Calculations with LDA in CP2K were carried out for 12 crystals that contain aluminium, and the resulting minimum direct gaps are collected in the table. Prior to these calculations, the geometries were relaxed using another method, PBEsol. The mean atomic mass in the table is not a result of the calculations but follows directly from the formula.

| crystal | structure | mean atomic mass (u) | minimum direct gap (eV) |
|---|---|---|---|
| Sc3AlO6 | R32 | 25.8 | 4.175 |
| ScAlO3 | R3 | 24.0 | 4.394 |
| Al3GaB2As6 | P31m | 51.8 | 0.530 |
| ScAl7N8 | Cm | 21.6 | 4.063 |
| AlGa2N3 | P3m1 | 34.7 | 2.362 |
| AlGa6InN8 | P-42m | 42.0 | 1.565 |
| Al3InAs4 | Amm2 | 61.9 | 1.051 |
| Al2InB2N5 | R3m | 26.0 | 1.020 |
| AlB2N3 | Cmc2_1 | 15.1 | 4.945 |
| Y3Al2GaIn2N8 | Cm | 45.8 | 1.391 |
| Sc3Al3In2N8 | C2/m | 34.8 | 1.542 |
| Ga3AlN4 | P3m1 | 36.5 | 2.325 |

A larger minimum direct gap mostly goes together with a lower mean atomic mass in this table. Exceptions exist, such as AlGa6InN8 compared with Al2InB2N5. The minimum direct gap of AlGa6InN8 (1.565 eV) is larger than that of Al2InB2N5 (1.020 eV), but its mean atomic mass (42.0 u) is higher than 26.0 u. When only the 5 crystals that contain indium are considered, the mean minimum direct gap is 1.314 eV. The rest average 3.256 eV. The largest minimum direct gap in the table is found for AlB2N3 (4.945 eV), and the smallest minimum direct gap for Al3GaB2As6 (0.530 eV).